**Calculated elastic constant C11, mean nearest-neighbour distance and band gap of crystals that contain lanthanum**

Here we report calculated elastic constant C11, mean nearest-neighbour distance and band gap for 6 crystals that contain lanthanum. All values come from PBE calculations run in VASP.

```
crystal      structure  C11 (GPa)  mean nearest-neighbour distance (Å)  band gap (eV)
LaB6             Pm-3m     472.39                               1.8584          0.000
NaLaO2        I4_1/amd     147.42                               2.4423          3.134
La3PbC           Pm-3m     124.43                               2.8381          0.000
La2PN           P4/mmm     155.00                               2.8620          0.000
LaPd3       Cu3Au type     165.77                               2.9912          0.000
Cs2NaLaCl6       Fm-3m      32.14                               3.0106          4.724
```

As a rule, though not a strict one, the elastic constant C11 decreases as the band gap increases. One exception is given by NaLaO2 and La3PbC: the band gap is larger for NaLaO2 (3.134 eV) than for La3PbC (0.000 eV), while the elastic constant C11 is higher for NaLaO2 (147.42 GPa) than for La3PbC (124.43 GPa).